Calculated density of states near the Fermi level and Fermi velocity for crystals with the rock-salt structure

For 14 crystals with the rock-salt structure I give here the density of states near the Fermi level and Fermi velocity. The values come from my own calculations with PW91, run in FLEUR. Before these calculations I relaxed the crystal structures with a different method, PBEsol. I did not calculate the mean atomic mass: it follows from the formula alone.

```
crystal  DOS within 0.2 eV of the Fermi level (states/eV per atom)  mean atomic mass (u)  mean Fermi velocity (×10⁵ m/s)
ScC                                                           0.69                 28.48                           5.766
TiN                                                           0.41                 30.94                           7.215
CrN                                                           1.22                 33.00                           2.309
FeO                                                           0.65                 35.92                           3.149
NiSi                                                          0.57                 43.39                           8.113
CoSi                                                          0.71                 43.51                           4.511
AlAs                                                          0.39                 50.95                           7.452
NbC                                                           0.36                 52.46                           8.138
ZrN                                                           0.33                 52.62                          10.301
NbN                                                           0.44                 53.46                           8.895
InC                                                           0.52                 63.42                           7.717
InTe                                                          0.46                121.21                          10.086
HgTe                                                          0.57                164.09                           8.474
SmBi                                                          5.86                179.67                           0.785
```

I find the highest density of states near the Fermi level for SmBi and the lowest for ZrN, at 5.86 states/eV per atom and 0.33 states/eV per atom respectively. On the whole, the density of states near the Fermi level is lower where the Fermi velocity is higher. The tendency does not hold for HgTe and TiN: with 8.474 ×10⁵ m/s the Fermi velocity of HgTe is higher than the 7.215 ×10⁵ m/s of TiN, while the density of states near the Fermi level of HgTe, 0.57 states/eV per atom, is higher than that of TiN, 0.41 states/eV per atom. Another case that does not fit is InTe compared with AlAs. With 10.086 ×10⁵ m/s against 7.452 ×10⁵ m/s, InTe has the higher Fermi velocity, and still its density of states near the Fermi level of 0.46 states/eV per atom is higher than the 0.39 states/eV per atom I obtain for AlAs.